Calculations with PBEsol in SIESTA 5.4.2 provided the formation energies of the 7 crystals that contain germanium in the table. The mean atomic mass is not a calculated result but follows directly from the chemical formula.

```
crystal     structure  formation energy (eV/atom)  mean atomic mass (u)
Ni2Pt2SiGe       P3m1                       -0.40                101.38
Ni4SiGe3       P2_1/m                       -0.37                 60.09
GeBi2S4         I-4m2                       -0.36                 88.40
GeSnTe2            Cm                       -0.22                111.63
Ge7Sn3            R3m                        0.07                 86.45
GeSn2Pb          Pmm2                        0.15                129.31
Si4Ge3C          P3m1                        0.29                 42.78
```

Among the listed crystals, the formation energy is highest for Si4Ge3C (0.29 eV/atom) and lowest for Ni2Pt2SiGe (-0.40 eV/atom). No clear relation between the mean atomic mass and the formation energy is apparent in this table.